### Computed values for crystals that contain oxygen: electronic permittivity, mean nearest-neighbour distance and formation energy

The table covers 21 crystals that contain oxygen. Its columns give the electronic permittivity, mean nearest-neighbour distance and formation energy, as calculated with PBEsol in Quantum ESPRESSO 7.5. The mean atomic mass depends only on the formula. The calculations do not affect it. Calculations of this kind do not show whether all of these crystals can be made. Some of them exist only on paper.

<table>
<tr><th>crystal</th><th>structure</th><th>mean atomic mass (u)</th><th>electronic relative permittivity</th><th>mean nearest-neighbour distance (Å)</th><th>formation energy (eV/atom)</th></tr>
<tr><td>SiO2</td><td>C222_1</td><td>20.03</td><td>2.23</td><td>1.615</td><td>-2.88</td></tr>
<tr><td>TiSiO4</td><td>Pmc2_1</td><td>23.32</td><td>2.74</td><td>1.682</td><td>-2.94</td></tr>
<tr><td>CaSO4</td><td>Cmcm</td><td>22.69</td><td>2.75</td><td>1.630</td><td>-2.33</td></tr>
<tr><td>Li2O</td><td>antifluorite</td><td>9.96</td><td>2.94</td><td>1.984</td><td>-1.88</td></tr>
<tr><td>GeO2</td><td>P4_12_12</td><td>34.88</td><td>2.97</td><td>1.754</td><td>-1.67</td></tr>
<tr><td>SnO2</td><td>I-42d</td><td>50.24</td><td>3.03</td><td>1.954</td><td>-1.33</td></tr>
<tr><td>BeO</td><td>zinc blende</td><td>12.51</td><td>3.12</td><td>1.647</td><td>-2.83</td></tr>
<tr><td>Al2O3</td><td>R-3</td><td>20.39</td><td>3.18</td><td>1.855</td><td>-3.03</td></tr>
<tr><td>KIO3</td><td>P2_1/m</td><td>42.80</td><td>3.21</td><td>2.022</td><td>-1.04</td></tr>
<tr><td>BeO</td><td>rock salt</td><td>12.51</td><td>3.69</td><td>1.806</td><td>-2.40</td></tr>
<tr><td>MgGa2O4</td><td>spinel</td><td>32.54</td><td>3.71</td><td>1.980</td><td>-2.22</td></tr>
<tr><td>SrO</td><td>rock salt</td><td>51.81</td><td>3.86</td><td>2.559</td><td>-2.83</td></tr>
<tr><td>ScAl2InO6</td><td>P-3m1</td><td>30.97</td><td>4.04</td><td>1.925</td><td>-2.86</td></tr>
<tr><td>SnSiO4</td><td>P2_1/c</td><td>35.13</td><td>4.09</td><td>1.820</td><td>-2.19</td></tr>
<tr><td>SnSiO4</td><td>Cmmm</td><td>35.13</td><td>4.10</td><td>1.838</td><td>-2.15</td></tr>
<tr><td>TaNbO5</td><td>Pmc2_1</td><td>50.55</td><td>4.22</td><td>1.856</td><td>-2.72</td></tr>
<tr><td>GeO2</td><td>rutile</td><td>34.88</td><td>4.42</td><td>1.883</td><td>-1.76</td></tr>
<tr><td>MgWO4</td><td>P2/c</td><td>45.36</td><td>4.45</td><td>1.872</td><td>-2.49</td></tr>
<tr><td>Sr2TaGaO6</td><td>I4/m</td><td>52.19</td><td>4.54</td><td>2.103</td><td>-2.87</td></tr>
<tr><td>BaSrZrHfO6</td><td>F-43m</td><td>59.07</td><td>4.65</td><td>2.239</td><td>-3.41</td></tr>
<tr><td>HfTiO4</td><td>P2_1</td><td>48.39</td><td>6.17</td><td>1.959</td><td>-3.35</td></tr>
</table>

Most crystals with a higher electronic permittivity also show a higher mean atomic mass. ScAl2InO6 goes against this tendency when set beside SnO2. Its electronic permittivity is higher (4.04 against 3.03). Its mean atomic mass is lower (30.97 u against 50.24 u). BeO (rock salt) and GeO2 (P4_12_12) likewise depart from the pattern. Although BeO (rock salt) has a higher electronic permittivity (3.69 versus 2.97), its mean atomic mass is lower (12.51 u versus 34.88 u).